Table of band gaps for crystals of space group Cmcm that contain oxygen

This section reports the band gaps of 6 crystals of space group Cmcm that contain oxygen. The values were calculated with Quantum ESPRESSO, using PBE. Prior to these calculations, the structures had been relaxed using PBEsol. The mean atomic mass listed for each crystal is fixed by its formula rather than computed.

| crystal | band gap (eV) | mean atomic mass (u) |
|---|---|---|
| Hf2ZnO5 | 4.1 | 62.8 |
| Y3TaO7 | 3.6 | 50.9 |
| AgNbO3 | 0.9 | 49.8 |
| NbCuO3 | 0.2 | 40.9 |
| NaNbO3 | 1.9 | 32.8 |
| MgSO4 | 5.8 | 20.1 |

Of the crystals listed, MgSO4 has the largest band gap, 5.8 eV, and NbCuO3 has the smallest band gap, 0.2 eV. When the mean atomic mass is compared with the band gap across the table, no systematic trend emerges. Averaged over the 3 crystals that contain niobium, the band gap is 1.0 eV. For the remaining crystals the mean is 4.5 eV.